Table of mean nearest-neighbour distance and band gap for crystals of space group R3

Here are 18 crystals of space group R3. The mean nearest-neighbour distance and band gap in each row come from PBE+D3(BJ) calculations run in VASP 6.6.1.

```
crystal    mean nearest-neighbour distance (Å)  band gap (eV)
Bi3SbI12                                 3.065           2.15
YBiI6                                    3.031           2.80
BiSbBr6                                  2.833           2.38
Pt3Te5Se                                 2.647           0.00
GaIn3Se6                                 2.632           0.00
Sc2Br3Cl3                                2.553           3.03
Hf3SeS5                                  2.548           0.76
Pt3Se5S                                  2.476           0.00
Pt3Se4S2                                 2.462           0.00
Zn2GeSnS6                                2.403           0.23
Mg2SiSe6S                                2.326           0.91
Sc2Br3F3                                 2.284           3.02
InBAs2                                   2.167           0.00
Cd2GeSnO6                                2.004           0.74
TaNbH2S6                                 1.964           0.00
InBN2                                    1.635           0.00
ScBN2                                    1.612           0.60
BSbN2                                    1.609           2.36
```

The mean nearest-neighbour distance ranges from 1.609 Å for BSbN2 up to 3.065 Å for Bi3SbI12. No clear link between the mean nearest-neighbour distance and the band gap shows up in these rows. Same mean nearest-neighbour distance within a small margin, 2.326 Å for Mg2SiSe6S and 2.284 Å for Sc2Br3F3, but a clear gap in band gap: 0.91 eV and 3.02 eV. Whether all of these crystals can be made is not something these calculations show. Some are known only on paper.